### Crystals that contain palladium: maximum atomic spin moment and formation energy

This table holds calculated values of the maximum atomic spin moment and formation energy for 9 crystals that contain palladium. All calculations used PBE and were run in GPAW.

```
crystal     structure  max. spin moment of an atom (μB)  formation energy (eV/atom)
Co5Pd           P-6m2                              1.82                      0.0604
Ni3Pd2           C2/m                              0.82                      0.0427
CoNi2Pd        P4/mmm                              1.86                      0.0230
MnNi2Pd          P4mm                              3.58                      0.0084
FeAgPd6        P4/mmm                              3.24                     −0.0670
MnFe2Ni8Pd       P4mm                              3.25                     −0.0887
Fe2PdPt        P4/mmm                              2.92                     −0.1451
MnFePdPt5        Amm2                              3.70                     −0.2532
MnPdGe          P-62m                              3.37                     −0.2731
```

Of all entries, MnFePdPt5 has the largest maximum atomic spin moment (3.70 μB), while Ni3Pd2 has the smallest (0.82 μB). As a rule, the maximum atomic spin moment tends to be smaller where the formation energy is higher.

Compare MnNi2Pd and Fe2PdPt: MnNi2Pd has a higher formation energy, 0.0084 eV/atom against −0.1451 eV/atom, and still its maximum atomic spin moment of 3.58 μB is larger than the 2.92 μB of Fe2PdPt. For the 4 entries that contain manganese, the maximum atomic spin moment averages 3.48 μB. The remaining entries average 2.13 μB.